**Distance to the site's neighbours and change in volume per atom of point defects in crystals that contain sulfur**

We calculated distance to the site's neighbours and change in volume per atom for 9 point defects in crystals that contain sulfur with SG4, using VASP 6.6.1, and put the results in the table below.

| crystal | crystal structure | defect | mean distance to neighbours (Å) | change in volume (%) |
|---|---|---|---|---|
| CdAg2SnSeS3 | Cm | 16.7% Cl | 2.81 | 3.31 |
| ZnS | P6_3mc | 6.25% Sn | 2.68 | 3.19 |
| CdAg2SnSe2S2 | Fmm2 | Br-doped, cell of 32 atoms | 2.89 | 2.21 |
| CdCu2SiS4 | Pmn2_1 | Ag-doped, cell of 32 atoms | 2.49 | −0.62 |
| Mg2AlAgS4 | I-42m | Zn-doped, cell of 40 atoms | 2.34 | −0.79 |
| V2AuPdS4 | P-3m1 | Mn-doped, cell of 32 atoms | 2.27 | −0.82 |
| BaLaAlS4 | P2_1/m | Sc-doped, cell of 28 atoms | 2.66 | −1.54 |
| Cu2HgSnS4 | I-42m | Ga-doped, cell of 32 atoms | 2.29 | −1.70 |
| PtS | P4_2/mmc | C-doped, cell of 32 atoms | 2.03 | −2.77 |

In most cases, a crystal with a larger distance to the site's neighbours also has a larger change in volume per atom. Sc-doped BaLaAlS4 and Zn-doped Mg2AlAgS4 don't follow the trend. The distance to the site's neighbours of Sc-doped BaLaAlS4 is 2.66 Å, that of Zn-doped Mg2AlAgS4 2.34 Å, yet Sc-doped BaLaAlS4 has the smaller change in volume per atom: −1.54 % against −0.79 %. With distance to the site's neighbours at 2.68 Å and 2.66 Å, ZnS with 6.25% Sn and Sc-doped BaLaAlS4 are practically twins there, but not in change in volume per atom, where they have 3.19 % and −1.54 %.